## Formation energy, mean nearest-neighbour distance and effective hole mass of crystals of four elements

For 11 crystals of four elements, the table reports the formation energy, mean nearest-neighbour distance and effective hole mass. These are calculated values: GPAW was used with LDA throughout.

| crystal | structure | formation energy (eV/atom) | mean nearest-neighbour distance (Å) | hole mass (mₑ) |
|---|---|---|---|---|
| HfTiPb2O6 | P4/mmm | -2.68 | 2.120 | 0.4 |
| LiGa2CuTe4 | I-4 | -0.41 | 2.558 | 0.2 |
| ZnBeTeSe | P3m1 | -0.53 | 2.307 | 0.3 |
| BaSrFeH6 | F-43m | -0.65 | 1.836 | 6.3 |
| Zn3CdSeS3 | P3m1 | -0.76 | 2.336 | 0.4 |
| AlGaIn2O6 | P-6m2 | -2.32 | 1.953 | 1.8 |
| Mg6ZnCdS8 | Cmmm | -1.35 | 2.548 | 0.4 |
| Be2SiSnN4 | Aem2 | -0.98 | 1.766 | 0.9 |
| TiSiN2O | Cc | -1.93 | 1.704 | 2.2 |
| Mg2HgSeS2 | P3m1 | -1.04 | 2.470 | 0.2 |
| HfTiPb2O6 | I4/m | -2.71 | 2.090 | 0.6 |

The largest mean nearest-neighbour distance in the table belongs to LiGa2CuTe4, at 2.558 Å. The smallest belongs to TiSiN2O, at 1.704 Å. There is a tendency, with some exceptions, for the mean nearest-neighbour distance to be smaller in crystals where the effective hole mass is larger. Compare Mg6ZnCdS8 with ZnBeTeSe. Although Mg6ZnCdS8 has the larger effective hole mass (0.4 mₑ, against 0.3 mₑ for ZnBeTeSe), its mean nearest-neighbour distance of 2.548 Å is larger than the 2.307 Å of ZnBeTeSe.